The table lists the longitudinal speed of sound, product of resistivity and mean free path and elastic constant C33 of 12 crystals of space group P-6m2. All values were calculated with PBEsol in VASP.

| crystal | longitudinal speed of sound (km/s) | resistivity × mean free path (×10⁻¹⁶ Ω m²) | C33 (GPa) |
|---|---|---|---|
| Ta2AsP | 5.553 | 56.0 | 414.3 |
| Nb2AsP | 6.776 | 47.6 | 386.3 |
| Nb2WCN2 | 7.605 | 24.1 | 742.6 |
| TiNb2N3 | 8.855 | 20.1 | 798.9 |
| Nb2VCN2 | 8.743 | 14.5 | 834.2 |
| NbMo2CN2 | 8.864 | 14.0 | 844.7 |
| NbVC2 | 8.502 | 8.2 | 486.5 |
| Al3Ag | 5.403 | 7.8 | 138.7 |
| NiPtRu2 | 5.557 | 6.5 | 483.0 |
| W2MoN3 | 6.631 | 6.1 | 730.2 |
| PtRu5 | 6.286 | 5.5 | 609.5 |
| NiRu5 | 6.776 | 5.5 | 605.2 |

For the 3 crystals that contain ruthenium, the product of resistivity and mean free path averages 5.8 ×10⁻¹⁶ Ω m². The remaining crystals average 22.0 ×10⁻¹⁶ Ω m². Sorting by product of resistivity and mean free path gives no clear order in the longitudinal speed of sound.